## Worked example: gap between filled and empty levels, maximum atomic spin moment, distance to the site's neighbours and change in volume per atom of point defects in crystals that contain magnesium

The gap between filled and empty levels, maximum atomic spin moment, distance to the site's neighbours and change in volume per atom of 6 point defects in crystals that contain magnesium appear in the table that follows. They come from calculations with PBEsol, carried out in Quantum ESPRESSO 7.5.

| crystal | crystal structure | defect | gap between filled and empty levels (eV) | max. spin moment of an atom (μB) | mean distance to neighbours (Å) | change in volume (%) |
|---|---|---|---|---|---|---|
| MgCdF4 | Cmmm | 12.5% O, +1.5% biaxial strain in the (010) plane | 0.59 | 0.818 | 2.2486 | 0.235 |
| MgZnO2 | I-42d | 25% Li, +0.75% biaxial strain in the (001) plane | 0.00 | 0.134 | 1.9874 | -0.997 |
| MgF2 | P3_121 | 16.7% O | 0.66 | 0.787 | 1.9609 | 3.360 |
| MgCdSn2O6 | R3 | 25% Al | 0.00 | 0.114 | 1.9565 | -4.098 |
| MgSiO3 | C2/m | 25% Al | 0.00 | 0.399 | 1.7853 | 0.675 |
| Mg2V2O7 | P-1 | 3.57% As | 0.05 | 0.669 | 1.7845 | 1.156 |

Crystals with a larger maximum atomic spin moment tend, on the whole, to have a larger gap between filled and empty levels as well. Compare MgCdF4 with 12.5% O with MgF2 with 16.7% O. The maximum atomic spin moment of MgCdF4 with 12.5% O is larger (0.818 μB against 0.787 μB), while its gap between filled and empty levels is smaller (0.59 eV against 0.66 eV).